### Calculated effective hole mass, band gap and effective electron mass for crystals that contain lithium

The table lists 16 crystals that contain lithium. For each one it gives the effective hole mass, band gap and effective electron mass. All values were calculated with PBEsol in FLEUR MaX-R8.1. The structures used here come from an earlier relaxation with PBE, which is another method.

```
crystal               hole mass (mₑ)  band gap (eV)  electron mass (mₑ)
KLi7O4 (P-43m)                   3.3            3.8                 0.6
Li6AgBiO6 (R-3m)                 1.7            0.6                 0.3
NaLi6BiO6 (R-3m)                 1.7            1.4                 0.5
LiBiO2 (R-3m)                    1.2            1.1                 0.4
Li2BrCl (P4/mmm)                 1.2            5.3                 0.4
LiCl (rock salt)                 1.1            6.1                 0.5
Cs2Li2Br3Cl (P4mm)               0.9            4.0                 0.4
LiCuCl2 (P4/mmm)                 0.9            0.4                 0.3
Li2S (antifluorite)              0.7            3.2                 0.4
Li2Se (antifluorite)             0.6            2.8                 0.4
LiAgBrCl (P4/mmm)                0.6            0.9                 0.3
Li2Te (antifluorite)             0.5            2.4                 0.4
LiInTe2 (I4/mcm)                 0.4            0.4                 0.2
LiZnN (P-43m)                    0.3            0.7                 0.1
LiGaC (P6_3/mmc)                 0.3            1.1                 0.3
LiBeBi (P4/nmm)                  0.2            0.3                 0.3
```

- Crystals with a larger effective hole mass tend to have a larger effective electron mass as well.
- Take Li6AgBiO6 and Li2S. The effective hole mass of Li6AgBiO6 is larger (1.7 mₑ vs. 0.7 mₑ), but its effective electron mass is smaller (0.3 mₑ vs. 0.4 mₑ). This goes against the trend.
- Compare LiCuCl2 with Li2Te as well. The effective hole mass is 0.9 mₑ for LiCuCl2 and 0.5 mₑ for Li2Te. So LiCuCl2 has the larger effective hole mass. But the effective electron mass of LiCuCl2 (0.3 mₑ) is smaller than that of Li2Te (0.4 mₑ). This is a further exception.
- Going down a group gives this series: Li2S 0.7 mₑ, Li2Se 0.6 mₑ, Li2Te 0.5 mₑ. The effective hole mass drops with every step.
- The mean effective hole mass is 2.0 mₑ for the 4 crystals that contain oxygen. It is 0.6 mₑ for the remaining crystals.
- The effective hole mass spans from 0.2 mₑ for LiBeBi to 3.3 mₑ for KLi7O4.

Compared with measurements, PBEsol usually gives smaller band gaps. These calculations do not show whether all of these crystals can be made. Some exist only on paper.